Crystals of space group Cmmm compared by transverse speeds of sound

This entry covers 12 crystals of space group Cmmm. Their transverse speeds of sound were calculated with MACE-MPA-0, using MACE 0.3.16. The mean atomic mass needs no calculation. The formula fixes it.

| crystal | mean atomic mass (u) | transverse speed of sound (km/s) |
|---|---|---|
| Pb6Te4SeS | 155 | 1.59 |
| FeNiBi2 | 133 | 1.51 |
| Hf3TiGe4 | 109 | 2.24 |
| Hf3TiSi4 | 87 | 2.46 |
| Hf3TiC4 | 79 | 4.26 |
| Fe3Co4Pt | 75 | 2.61 |
| Fe2Ni9Pt | 70 | 3.04 |
| InFe5 | 66 | 2.86 |
| Mg7ZnSe8 | 54 | 3.03 |
| Ni5Si3 | 47 | 3.18 |
| Mg6ZnCdS8 | 36 | 3.55 |
| MgNb2O6 | 34 | 3.99 |

Where the transverse speed of sound is higher, the mean atomic mass is mostly lower. Hf3TiC4 has a higher transverse speed of sound than Mg7ZnSe8, at 4.26 km/s against 3.03 km/s. Yet its mean atomic mass is higher, at 79 u against 54 u. In the series Hf3TiC4 4.26 km/s, Hf3TiSi4 2.46 km/s, Hf3TiGe4 2.24 km/s, one element moves down its group of the periodic table. The transverse speed of sound falls at each step.